**Computed values of band gap and ionisation energy for sheets that contain tin**

Calculated values of the band gap and ionisation energy are given below for 6 sheets that contain tin. They were obtained with rev-vdW-DF2, using VASP 6.6.1.

```
crystal	form	band gap (eV)	ionisation energy (eV)
MoSnO5	single layer	2.5	8.5
SnSO4	single layer	4.4	8.4
CdSnCl4	single layer	3.0	6.9
HfSn2S6	2 layers	0.9	6.7
Pt2SnS6	2 layers	1.2	6.3
SnSb2Te4	turned 180°, Te over Te	0.6	5.0
```

- The band gap and the ionisation energy are broadly related in the same sense, a larger band gap usually going with a higher ionisation energy.
- An exception is provided by SnSO4 and MoSnO5. The band gap is larger for SnSO4, at 4.4 eV compared with 2.5 eV, yet the ionisation energy of SnSO4 is lower, at 8.4 eV compared with 8.5 eV.
- Among the crystals listed, MoSnO5 has the highest ionisation energy, at 8.5 eV, whereas the lowest ionisation energy, 5.0 eV, belongs to SnSb2Te4.